We calculated the density and volume per atom of 13 crystals of space group Cm with PET-OMAD-S in UPET 0.3.1, and the results are listed below. The mean atomic mass is included for reference and follows from the formula alone.

| crystal | density (g/cm³) | mean atomic mass (u) | volume per atom (Å³) |
|---|---|---|---|
| Sc3AlInN5 | 5.3 | 34.67 | 10.887 |
| Zr2WMoN4 | 9.8 | 64.78 | 10.938 |
| Ti4Mo4C5 | 6.9 | 48.87 | 11.789 |
| NbVO5 | 4.1 | 31.98 | 12.991 |
| NbSi3Ge2C2 | 5.0 | 43.31 | 14.247 |
| AlGa3B2P6 | 3.6 | 36.97 | 16.930 |
| Al3As2P | 3.3 | 43.63 | 22.034 |
| ZnHg3S4 | 7.0 | 99.42 | 23.621 |
| Si2Sn | 4.0 | 58.29 | 24.350 |
| LuZr | 9.0 | 133.10 | 24.429 |
| AlGaIn4As2P4 | 4.7 | 69.14 | 24.457 |
| Al2GaSb3 | 4.7 | 81.49 | 28.928 |
| Na4Sb3Br3 | 3.8 | 69.70 | 30.117 |

As a rule of thumb, the mean atomic mass tends to be higher where the volume per atom is larger. There are exceptions. Not every crystal fits, though. AlGa3B2P6 has a larger volume per atom than Zr2WMoN4 (16.930 Å³ against 10.938 Å³), yet a lower mean atomic mass (36.97 u against 64.78 u).

The volume per atom ranges from 10.887 Å³ for Sc3AlInN5 up to 30.117 Å³ for Na4Sb3Br3. Compare Si2Sn with LuZr: the volume per atom is almost equal, 24.350 Å³ against 24.429 Å³, while the mean atomic mass is 58.29 u against 133.10 u.